I ran SevenNet-l3i5 calculations in SevenNet for 14 crystals of four elements, and the table collects their maximum zone-centre phonon frequency without LO shift, mean nearest-neighbour distance and formation energy.

| crystal | max. phonon at Γ, no LO shift (cm⁻¹) | mean nearest-neighbour distance (Å) | formation energy (eV/atom) |
|---|---|---|---|
| Li4IrRuO6 (C2) | 557.69 | 2.0628 | −1.44 |
| KLiBi2O6 (R32) | 640.51 | 2.1791 | −1.08 |
| LuYAl2O6 (R32) | 734.82 | 1.9655 | −3.30 |
| KNaTa2S6 (P4/mmm) | 416.30 | 2.6152 | −0.92 |
| Ba3Zr2HfO9 (P4/mmm) | 696.38 | 2.2874 | −3.28 |
| Si3GeSn2P8 (Pm) | 508.99 | 2.3064 | −0.01 |
| HfNbMo2N4 (P3m1) | 651.25 | 2.1528 | −0.79 |
| LaYGa2S6 (P4/mmm) | 360.66 | 2.5351 | −0.92 |
| SiGePbS6 (P2) | 512.20 | 2.2252 | −0.13 |
| SiGe2PbO8 (Pmmm) | 832.24 | 1.8910 | −1.44 |
| ZnSiSbP (I2_12_12_1) | 398.65 | 2.4082 | −0.11 |
| RuWCN (P3m1) | 867.12 | 2.1008 | 0.19 |
| LaLuIn2O6 (I-42m) | 759.27 | 2.1771 | −2.32 |
| VRuCN (P6_3mc) | 923.07 | 1.9782 | −0.15 |

On the whole, maximum zone-centre phonon frequency without LO shift falls as mean nearest-neighbour distance rises in this table, with some exceptions. One case against the trend: for Ba3Zr2HfO9 the mean nearest-neighbour distance is 2.2874 Å and the maximum zone-centre phonon frequency without LO shift is 696.38 cm⁻¹, for Li4IrRuO6 the mean nearest-neighbour distance is 2.0628 Å and the maximum zone-centre phonon frequency without LO shift is 557.69 cm⁻¹. The larger mean nearest-neighbour distance here comes with the higher maximum zone-centre phonon frequency without LO shift. The highest maximum zone-centre phonon frequency without LO shift in the table belongs to VRuCN (923.07 cm⁻¹), the lowest to LaYGa2S6 (360.66 cm⁻¹). Mean maximum zone-centre phonon frequency without LO shift: 429.72 cm⁻¹ for the 3 crystals that contain sulfur, 688.18 cm⁻¹ for all others.